Table of longitudinal speed of sound, formation energy, elastic constant C44 and Debye temperature for crystals that contain potassium

7 crystals that contain potassium with their longitudinal speed of sound, formation energy, elastic constant C44 and Debye temperature, calculated with LDA in VASP.

| crystal | structure | longitudinal speed of sound (km/s) | formation energy (eV/atom) | C44 (GPa) | elastic Debye temperature (K) |
|---|---|---|---|---|---|
| K2TaNbS6 | P4/mmm | 6.0 | -1.13 | 30.8 | 388.9 |
| K2S | antifluorite | 4.4 | -1.18 | 9.8 | 247.0 |
| K2TaNbO6 | P4/mmm | 8.0 | -3.01 | 97.9 | 663.0 |
| K2TaNbSe6 | P4/mmm | 4.7 | -0.78 | 22.0 | 275.2 |
| CsKMgSe2 | P-4m2 | 3.4 | -0.89 | 7.5 | 170.9 |
| CsKCdSe2 | P-4m2 | 3.1 | -0.66 | 6.3 | 150.2 |
| KNaTe | P4/nmm | 3.3 | -1.02 | 9.9 | 190.3 |

Mostly, a crystal with a higher Debye temperature has a lower formation energy. For K2TaNbSe6 the Debye temperature is higher than for KNaTe (275.2 K, 190.3 K), but the formation energy is higher (-0.78 eV/atom, -1.02 eV/atom).